# Mean nearest-neighbour distance and surface energy of films that contain oxygen

This table covers 11 films that contain oxygen. Their mean nearest-neighbour distance and surface energy were calculated with SevenNet-0 using SevenNet.

| crystal | crystal structure | film | mean nearest-neighbour distance (Å) | surface energy (J/m²) |
|---|---|---|---|---|
| Al2In2S5O(100) | C2 | 13.6 Å | 2.2174 | 0.37 |
| AlGaO3(11-20) | R-3 | 4.9 Å | 1.8443 | 1.38 |
| K3PtO2(100) | P4_2/mnm | 9.4 Å | 2.2462 | 0.35 |
| LaYO3(010) | P2_1/m | 5.6 Å | 2.2157 | 1.09 |
| MgZnO2(11-20) | R-3m | 4.6 Å | 2.0657 | 1.93 |
| Ba2LuCu3O6(101) | P4/mmm | 10.9 Å | 2.0427 | 0.75 |
| CsClO4(001) | F-43m | 4.0 Å | 1.7848 | 0.07 |
| Al2O3(100) | C2/m | 5.7 Å | 1.7983 | 0.55 |
| LaTaO4(010) | Cmc2_1 | 15.0 Å | 2.0326 | 0.74 |
| ScAlO3(001) | C2/m | 19.2 Å | 1.9312 | 0.89 |
| HfO2(001) | rutile | 19.4 Å | 2.0276 | 1.77 |

In this set, the surface energy does not follow the mean nearest-neighbour distance in any recognizable way. Similar mean nearest-neighbour distance does not imply similar surface energy: LaTaO4(010) (2.0326 Å, 0.74 J/m²) and HfO2(001) (2.0276 Å, 1.77 J/m²) show this. Between CsClO4(001), at 0.07 J/m², and MgZnO2(11-20), at 1.93 J/m², lie all other surface energies of the table.